**Crystals that contain molybdenum: volume per atom, electron–phonon coupling constant and c-axis phonon-limited resistivity at 300 K**

This table gives calculated volume per atom, electron–phonon coupling constant and c-axis phonon-limited resistivity at 300 K for 8 crystals that contain molybdenum. The method is r2SCAN, and the calculations were done in the unnamed code.

| crystal | structure | volume per atom (Å³) | electron–phonon coupling λ | c-axis phonon-limited resistivity at 300 K (μΩ cm) |
|---|---|---|---|---|
| TiTaMo2 | P4mm | 16.3 | 0.659 | 26.82 |
| TaMo7 | P4/mmm | 15.9 | 0.267 | 7.13 |
| WMo | P4/nmm | 15.8 | 0.320 | 6.37 |
| TiMo7 | P4/mmm | 15.6 | 0.282 | 6.94 |
| Al2W5Mo | P-4m2 | 15.3 | 0.412 | 21.30 |
| TaRh6Mo | P-6m2 | 14.2 | 0.296 | 14.57 |
| Rh5Mo | P-62m | 13.9 | 0.393 | 12.68 |
| Nb2Mo2CN3 | P3m1 | 10.5 | 0.438 | 87.50 |

The electron–phonon coupling constant is largest for TiTaMo2, at 0.659, and smallest for TaMo7, at 0.267. The c-axis phonon-limited resistivity at 300 K mostly follows the electron–phonon coupling constant. A larger electron–phonon coupling constant usually comes with a higher c-axis phonon-limited resistivity at 300 K. Compare WMo with TaMo7. With 0.320 against 0.267, WMo has the larger electron–phonon coupling constant. Its c-axis phonon-limited resistivity at 300 K, however, is lower, at 6.37 μΩ cm against 7.13 μΩ cm.